## Calculated electron affinity, ionisation energy and band gap for films with (010) faces that contain oxygen

For 7 films with (010) faces that contain oxygen, the table gives the electron affinity, ionisation energy and band gap. These values come from calculations with r2SCAN, carried out in VASP 6.6.1. Before these calculations, the structures had been relaxed with a different method, PBEsol.

```json
[
  {"crystal": "Hf3SiO8(010)", "crystal structure": "Cmmm", "film": "9.9 Å", "electron affinity (eV)": 4.75, "ionisation energy (eV)": 7.450, "band gap (eV)": 2.70},
  {"crystal": "TaNbO5(010)", "crystal structure": "P2_1/m", "film": "3.8 Å", "electron affinity (eV)": 3.92, "ionisation energy (eV)": 7.027, "band gap (eV)": 3.11},
  {"crystal": "YNbO4(010)", "crystal structure": "P2/c", "film": "10.8 Å", "electron affinity (eV)": 3.77, "ionisation energy (eV)": 7.322, "band gap (eV)": 3.55},
  {"crystal": "Ta2O5(010)", "crystal structure": "Cmmm", "film": "6.5 Å", "electron affinity (eV)": 3.49, "ionisation energy (eV)": 5.875, "band gap (eV)": 2.38},
  {"crystal": "Li2PdO2(010)", "crystal structure": "Immm", "film": "7.6 Å", "electron affinity (eV)": 2.80, "ionisation energy (eV)": 4.169, "band gap (eV)": 1.37},
  {"crystal": "NaLiAl2O4(010)", "crystal structure": "C2/m", "film": "7.1 Å", "electron affinity (eV)": 1.73, "ionisation energy (eV)": 5.524, "band gap (eV)": 3.79},
  {"crystal": "LaYO3(010)", "crystal structure": "P2_1/m", "film": "7.5 Å", "electron affinity (eV)": 1.00, "ionisation energy (eV)": 4.406, "band gap (eV)": 3.41}
]
```

On the whole, crystals with a higher ionisation energy also have a larger electron affinity, though the pattern is not without exceptions. The tendency does not always hold. For YNbO4(010) the ionisation energy is 7.322 eV, for TaNbO5(010) it is 7.027 eV. The electron affinity of YNbO4(010) is 3.77 eV, which is smaller than the 3.92 eV of TaNbO5(010). No crystal in the table exceeds Hf3SiO8(010) in electron affinity, which reaches 4.75 eV there, and none falls below LaYO3(010), at 1.00 eV.